The values in the table are not measured but calculated: effective hole mass and mean nearest-neighbour distance for 10 crystals that contain oxygen, obtained with PBE+D3(BJ) in CP2K 2026.2.

| crystal | structure | hole mass (mₑ) | mean nearest-neighbour distance (Å) |
|---|---|---|---|
| InGaZnO4 | R3m | 0.973 | 2.0052 |
| Ca4SbPO | I4mm | 0.325 | 2.5749 |
| ZnSn5O6 | Pmm2 | 1.067 | 2.1796 |
| RbBiO2 | R-3m | 1.812 | 2.5773 |
| Na3SbO4 | I-43m | 2.148 | 2.1335 |
| K2SnPbO3 | C2 | 0.239 | 2.3193 |
| SrCuBiO3 | Cmcm | 1.114 | 2.2191 |
| MgZn4O5 | R3m | 0.547 | 1.9890 |
| CsO | Immm | 2.682 | 2.2401 |
| ZnSnO3 | R32 | 1.721 | 2.0477 |

Looking down the mean nearest-neighbour distance column, the largest value belongs to RbBiO2 (2.5773 Å) and the smallest to MgZn4O5 (1.9890 Å). Comparing the effective hole mass and the mean nearest-neighbour distance column, we find no clear trend between them. Calculations of this kind do not tell us whether all of these crystals can be made. Some of them exist only on paper.